Crystals of space group R3m that contain nitrogen compared by Young's modulus and minimum optical phonon frequency

Using SevenNet at the SevenNet-l3i5 level, we computed the Young's modulus and minimum optical phonon frequency of 9 crystals of space group R3m that contain nitrogen. The table collects these results. Unlike the other values, the mean atomic mass needs no calculation beyond the formula.

| crystal | Young's modulus (GPa) | min. optical phonon at Γ (cm⁻¹) | mean atomic mass (u) |
|---|---|---|---|
| AlInSbN | 40.5 | 57.3 | 69.4 |
| GaIn3As2N2 | 58.1 | 20.3 | 74.0 |
| MgRuN2 | 63.8 | 115.5 | 38.3 |
| BaSrNF | 65.5 | 74.1 | 64.5 |
| GaInAsN | 71.0 | 66.5 | 68.4 |
| TiWN | 162.2 | 131.4 | 81.9 |
| HfMoCN | 240.6 | 121.8 | 75.1 |
| Zr2Hf3C4N | 365.7 | 76.8 | 78.0 |
| HfVCN | 386.0 | 145.1 | 63.9 |

No crystal in the table exceeds HfVCN in minimum optical phonon frequency (145.1 cm⁻¹), and none falls below GaIn3As2N2 (20.3 cm⁻¹). In most cases, the crystal with the higher minimum optical phonon frequency also has the higher Young's modulus. MgRuN2 and GaInAsN go against this. The minimum optical phonon frequency is higher for MgRuN2 (115.5 cm⁻¹) than for GaInAsN (66.5 cm⁻¹), whereas the Young's modulus of MgRuN2, 63.8 GPa, is lower than that of GaInAsN, 71.0 GPa. The 3 crystals that contain indium have a mean minimum optical phonon frequency of 48.0 cm⁻¹, the others one of 110.8 cm⁻¹.